Listed below are 11 crystals of three elements and their Debye temperature and density, each computed in the chgnet package with CHGNet 0.3.0.

| crystal | elastic Debye temperature (K) | density (g/cm³) |
|---|---|---|
| CrFe3O6 (R3) | 503 | 4.976 |
| MgCr2O4 (spinel) | 496 | 4.177 |
| ZnSiN2 (P3m1) | 488 | 4.672 |
| InAlN2 (P3m1) | 461 | 5.313 |
| Hf4C3N (Pm-3m) | 381 | 12.871 |
| Mg3CdO4 (Pm) | 373 | 3.846 |
| BaIrO3 (cubic perovskite) | 283 | 9.200 |
| GaIn3N4 (R3m) | 279 | 6.509 |
| ScIn3N4 (R3m) | 274 | 5.861 |
| LiZnAs (half-Heusler) | 151 | 4.579 |
| Cs2NiF6 (Fm-3m) | 114 | 3.942 |

For the crystals listed here, the Debye temperature and the density appear to be unrelated.